The values of minimum direct gaps in this table are calculated, not measured. They come from revTPSS runs in VASP for 13 crystals that contain aluminium. Structures were relaxed beforehand with r2SCAN. Unlike the other columns, the mean atomic mass follows directly from the formula.

| crystal | structure | minimum direct gap (eV) | mean atomic mass (u) |
|---|---|---|---|
| LiZr2AlO6 | Pmm2 | 2.5 | 31.24 |
| AlBAs2 | Cm | 0.6 | 46.91 |
| Sc5AlInN7 | Cm | 1.1 | 33.19 |
| Al2In4SbP5 | Cm | 0.2 | 65.82 |
| LiHf2AlO6 | Pmm2 | 2.8 | 48.69 |
| KHf2AlO6 | P4/mmm | 0.6 | 51.91 |
| Sc2AlInO6 | P-6m2 | 2.8 | 32.77 |
| TaNbAl2O8 | Cm | 4.0 | 37.98 |
| AlInCu2O4 | P2/m | 1.2 | 41.61 |
| LuSc2AlN4 | I-4m2 | 0.3 | 43.49 |
| AlIn3Sb4 | Amm2 | 0.2 | 107.31 |
| AlIn2SbAs2 | I-4m2 | 0.2 | 88.04 |
| AlGa2SbAs2 | Imm2 | 0.6 | 73.01 |

Split the table into the 6 crystals that contain oxygen and the rest. The mean minimum direct gap is 2.3 eV for the first group and 0.5 eV for the second. Sorting by minimum direct gap roughly sorts by mean atomic mass in the opposite direction. The match is not exact. LiHf2AlO6 and Sc5AlInN7 do not fit the tendency. The minimum direct gap is 2.8 eV for LiHf2AlO6 and 1.1 eV for Sc5AlInN7. The mean atomic mass is 48.69 u for LiHf2AlO6 and 33.19 u for Sc5AlInN7, so the mean atomic mass of LiHf2AlO6 is higher. TaNbAl2O8 too goes against the tendency when set beside LiZr2AlO6. It has the larger minimum direct gap of the two, 4.0 eV compared with 2.5 eV for LiZr2AlO6. Its mean atomic mass, 37.98 u, is higher than the 31.24 u found for LiZr2AlO6.